The table listed the formation energy, mean nearest-neighbour distance and minimum direct gap of 9 crystals that contain barium, calculated with LDA in GPAW.

```
crystal	structure	formation energy (eV/atom)	mean nearest-neighbour distance (Å)	minimum direct gap (eV)
Ba3Pb2	P4_32_12	-0.658	3.32	0.56
Ba4ZrSnO8	C2/m	-3.083	2.21	3.58
Ba4TiSnO8	C2/m	-3.016	2.18	2.92
Ba2ScTaO6	Fm-3m	-3.578	2.17	3.04
Ba2TiPbO6	Fm-3m	-2.759	2.15	1.92
BaZr2PbO6	Cm	-3.239	2.13	3.77
Ba2TiPbO6	Amm2	-2.737	2.11	1.47
BaMoO4	I4_1/a	-2.877	1.90	4.17
BaCdFeH6	F-43m	-0.302	1.79	1.47
```

The table showed a tendency for crystals of larger minimum direct gap to have a lower formation energy. Compared with Ba2ScTaO6, BaMoO4 had a larger minimum direct gap, 4.17 eV against 3.04 eV, but a higher formation energy, -2.877 eV/atom against -3.578 eV/atom, contrary to the tendency. The minimum direct gap ranged from 0.56 eV for Ba3Pb2 to 4.17 eV for BaMoO4. A mean minimum direct gap of 1.93 eV was found for the 4 crystals that contain lead, compared with 3.04 eV for the remainder.